Below: longitudinal speed of sound and elastic constant C44 for 10 crystals that contain silicon, as calculated with CHGNet 0.3.0 in the chgnet package.

\begin{tabular}{lrr}
\hline
crystal & longitudinal speed of sound (km/s) & C44 (GPa) \\
\hline
WSi2 (P6\_422) & 4.124 & 12.01 \\
SiO2 (P3\_121) & 6.297 & 43.40 \\
ZnSiN2 (P3m1) & 6.807 & 49.60 \\
FeSi (P2\_13) & 4.655 & 38.75 \\
WSiO4 (P-42\_1m) & 6.598 & 60.00 \\
Si2Sn (P3m1) & 4.782 & 10.44 \\
MoSi2 (P6\_222) & 5.909 & 21.70 \\
SiC (zinc blende) & 9.364 & 68.01 \\
WSi2 (P6\_222) & 4.008 & 6.52 \\
CoSi2 (fluorite) & 6.300 & 25.94 \\
\hline
\end{tabular}

The longitudinal speed of sound ranged from 4.008 km/s for WSi2 (P6_222) up to 9.364 km/s for SiC. In most cases, a crystal with a higher longitudinal speed of sound also showed a higher elastic constant C44. Against this tendency, the elastic constant C44 of MoSi2 (21.70 GPa) was lower than that of FeSi (38.75 GPa), even though MoSi2 had the higher longitudinal speed of sound (5.909 km/s against 4.655 km/s).